The following table holds calculated band gaps for 13 crystals that contain caesium. The calculations used HSE06 and were run in PySCF. The crystal structures had been relaxed beforehand with PBEsol. The mean atomic mass requires no calculation of the crystal. It follows from the formula alone.

```
crystal,structure,mean atomic mass (u),band gap (eV)
CsHgSb,P6_3/mmc,151.8,0.00
CsBrO3,R3m,52.2,5.37
Cs3Bi,Fm-3m,151.9,0.93
CsRbSe,P4/nmm,99.1,2.80
Cs3BrCl2,Immm,91.6,5.78
CsSnBr3,cubic perovskite,98.3,1.10
Cs2HgSe,Heusler,136.3,2.28
CsCdCl3,cubic perovskite,70.3,2.86
Cs4ICl3,Im-3m,95.6,5.68
Cs4PCl,P-6m2,99.7,0.85
Cs4BrN,P-43m,104.3,0.00
Cs2S,P6_3/mmc,99.3,3.05
Cs2IBr,P4/mmm,118.2,5.09
```

In most cases, where the mean atomic mass is higher, the band gap is smaller. The tendency does not hold for Cs2IBr and CsSnBr3. Although Cs2IBr has a higher mean atomic mass (118.2 u, compared with 98.3 u), its band gap is larger: 5.09 eV against 1.10 eV.